Crystals of four elements: effective hole mass, effective electron mass and minimum direct gap

Using VASP with rVV10, the effective hole mass, effective electron mass and minimum direct gap of 12 crystals of four elements were calculated, and they are listed in the following table. Before these calculations, the structures were relaxed with a different method, r2SCAN. The mean atomic mass was not calculated with the method above. It follows from the chemical formula.

```
crystal              hole mass (mₑ)  electron mass (mₑ)  mean atomic mass (u)  minimum direct gap (eV)
Mg2ZnCdTe4 (Cm)                 0.2               0.098                 92.10                      1.1
Zn3CdSe2S2 (R3m)                0.2               0.100                 66.33                      1.0
Mg2ZnCdSe4 (Cm)                 0.3               0.112                 67.79                      1.2
Mg2ZnCdS4 (Cm)                  0.5               0.186                 44.33                      1.9
Na2AgSbBr6 (Fm-3m)              0.3               0.263                 75.50                      1.9
K2AgSbBr6 (Fm-3m)               0.3               0.264                 78.72                      1.9
CdPbSeS (P3m1)                  0.5               0.273                107.66                      0.8
LuScAl2O6 (P2_1/c)              1.2               0.460                 36.99                      3.0
Sc2AlGaO6 (P-6m2)               1.2               0.556                 28.26                      3.3
CaTi2PbO6 (P4mm)                0.8               0.775                 43.90                      2.8
LuScAl2Se6 (P2_1/c)             0.3               1.239                 74.77                      0.7
LuScAl2S6 (P2_1/c)              0.6               1.357                 46.62                      1.1
```

Among these crystals, the effective electron mass is largest for LuScAl2S6 (1.357 mₑ) and smallest for Mg2ZnCdTe4 (0.098 mₑ). The effective hole mass and the effective electron mass tend to rise together: a larger effective hole mass usually goes with a larger effective electron mass.

Mg2ZnCdS4 and LuScAl2Se6 break the pattern. The effective hole mass is 0.5 mₑ for Mg2ZnCdS4 and 0.3 mₑ for LuScAl2Se6, yet the effective electron mass of Mg2ZnCdS4, 0.186 mₑ, is smaller than the 1.239 mₑ of LuScAl2Se6. For the 3 crystals that contain lutetium, the mean effective electron mass comes to 1.019 mₑ. The remaining crystals have a mean of 0.292 mₑ.